Point defects in crystals that contain gallium: maximum shift of a host atom, defect formation energy and outward shift of the neighbours

This table lists maximum shift of a host atom, defect formation energy and outward shift of the neighbours for 9 point defects in crystals that contain gallium, all calculated with PET-MAD-S 1.6+D3(BJ) in UPET.

| crystal | crystal structure | defect | max. shift of a host atom (Å) | defect formation energy (eV) | mean outward shift of neighbours (Å) |
|---|---|---|---|---|---|
| Al3Ga2P5 | Imm2 | Ga-on-Al antisite (site 2 of 2), cell of 30 atoms | 0.00 | 0.4 | 0.00 |
| GaInTeSe | – | Se-on-Te antisite, sheet, cell of 36 atoms | 0.04 | -0.7 | -0.02 |
| Ga2In4As3P3 | Cm | As-on-P antisite (site 3 of 3), cell of 24 atoms | 0.06 | -0.1 | 0.05 |
| AlGa2As2P | I-4m2 | P-on-Ga antisite, cell of 30 atoms | 0.08 | 2.5 | -0.07 |
| GaAlSb2 | Pm | Sb-on-Ga antisite (site 2 of 3), cell of 24 atoms | 0.23 | 1.7 | 0.21 |
| Ga4Se3S | P3m1 | Se vacancy (site 1 of 3), cell of 31 atoms | 0.29 | 3.3 | -0.28 |
| Ga7InSe7S | P3m1 | Se vacancy (site 4 of 7), cell of 47 atoms | 0.31 | 3.4 | -0.31 |
| Ga7Sb4As3 | Cm | Ga vacancy (site 4 of 7), cell of 27 atoms | 0.33 | 2.4 | -0.29 |
| GaCuSe2 | I-42d | Se vacancy, cell of 31 atoms | 0.61 | 2.9 | 0.04 |

Of all the crystals listed, the Se vacancy in GaCuSe2 comes out with the largest maximum shift of a host atom, 0.61 Å, while the Ga-on-Al antisite in Al3Ga2P5 has the smallest, 0.00 Å. There's a general trend here: the larger the maximum shift of a host atom, the higher the defect formation energy, more or less. It doesn't hold for the Ga vacancy in Ga7Sb4As3 compared with the Se vacancy in Ga4Se3S. Its maximum shift of a host atom is larger (0.33 Å against 0.29 Å), yet its defect formation energy, at 2.4 eV, is lower than that of the Se vacancy in Ga4Se3S, at 3.3 eV. The 3 crystals that contain phosphorus have a mean maximum shift of a host atom of 0.05 Å, the rest 0.30 Å. The defect energies are for neutral defects, with atoms exchanged with the pure elements.